Density of states near the Fermi level and maximum atomic spin moment across films with (100) faces

The table we put together listed the density of states near the Fermi level and maximum atomic spin moment of 8 films with (100) faces, all calculated with PBE in GPAW.

| crystal | crystal structure | film | DOS within 0.2 eV of the Fermi level (states/eV per atom) | max. spin moment of an atom (μB) |
|---|---|---|---|---|
| YMnAs2(100) | P4/nmm | 3.9 Å | 0.536 | 2.169 |
| KMnP(100) | P4/nmm | 3.8 Å | 0.561 | 2.924 |
| Mn2SiGe(100) | P2_1 | 13.8 Å | 0.637 | 2.824 |
| LaMnFeGe2(100) | I-4m2 | 6.2 Å | 0.727 | 2.958 |
| FeCoPd(100) | I4mm | 4.3 Å | 0.925 | 2.953 |
| FeNi3(100) | I4/mmm | 7.1 Å | 1.117 | 2.997 |
| Co3Ni2PtIr2(100) | – | 10 Å, Pt at the surface | 1.360 | 1.854 |
| Ni3Cu(100) | I4/mmm | 7.1 Å | 1.457 | 0.731 |

The largest maximum atomic spin moment in the table belonged to FeNi3(100) (2.997 μB), and the smallest maximum atomic spin moment belonged to Ni3Cu(100) (0.731 μB). Here maximum atomic spin moment did not follow density of states near the Fermi level in either direction in any clear way. We grouped together the 3 crystals that contain nickel. Their maximum atomic spin moment averaged 1.861 μB, while the other crystals averaged 2.766 μB.